Calculated with r2SCAN+D3(BJ) in the unnamed plane-wave code, the layer spacing and band gap of 11 sheets that contain antimony are collected in the table below.

| crystal | form | layer spacing (Å) | band gap (eV) |
|---|---|---|---|
| BiSbTeSe2 | parallel, Se over Se | 10.8844 | 1.033 |
| Bi4Sb2Te9 | 2 layers | 10.4574 | 0.773 |
| Bi3SbTe6 | 3 layers | 10.4390 | 0.693 |
| Bi2Sb2Te5Se | 3 layers | 10.3671 | 0.557 |
| Sb2Te3 | 2 layers | 10.3555 | 0.626 |
| In2Bi2Sb2Te9 | 2 layers | 10.3336 | 0.386 |
| Sb4Te3Se2S | 2 layers | 10.0054 | 0.552 |
| GeSbTe3 | 2 layers | 7.1886 | 0.689 |
| SiSbTe3 | 4 layers | 7.1385 | 0.830 |
| SbS2 | 4 layers | 5.2044 | 1.202 |
| SbSe2 | 4 layers | 5.0449 | 0.978 |

Across this set, the band gap does not follow the layer spacing in any clear way. With a layer spacing of 10.4574 Å for Bi4Sb2Te9 and 10.3336 Å for In2Bi2Sb2Te9, the two are almost alike in this respect, while their band gaps of 0.773 eV and 0.386 eV differ clearly. Among these crystals, SbS2 has the largest band gap, at 1.202 eV, while In2Bi2Sb2Te9 has the smallest, at 0.386 eV.